Calculated elastic constant C33 and bulk modulus of crystals of two elements

For 9 crystals of two elements, the table gives the elastic constant C33 and bulk modulus. These are calculated values, obtained with MACE-MPA-0+D3(BJ) in MACE 0.3.16.

| crystal | structure | C33 (GPa) | bulk modulus (GPa) |
|---|---|---|---|
| SiS2 | P4_2/nmc | 32 | 33.2 |
| NaN3 | R-3m | 117 | 33.7 |
| SnS2 | P4_2/nmc | 26 | 29.2 |
| WSe2 | R3m | 83 | 63.6 |
| HfO2 | P4_2/nmc | 302 | 185.6 |
| ZrO2 | P4_2/nmc | 314 | 190.3 |
| MgSe | wurtzite | 75 | 50.6 |
| Bi2Se3 | R-3m | 41 | 37.9 |
| GeS2 | P4_2/nmc | 10 | 17.9 |

On the whole, a higher elastic constant C33 goes with a higher bulk modulus, but not in every case. Compare NaN3 and MgSe. The elastic constant C33 is higher for NaN3 (117 GPa against 75 GPa), but the bulk modulus of NaN3 is lower (33.7 GPa against 50.6 GPa), contrary to the trend. The mean bulk modulus is 26.8 GPa for the 3 crystals that contain sulfur and 93.6 GPa for all others. The bulk modulus spans from 17.9 GPa for GeS2 to 190.3 GPa for ZrO2.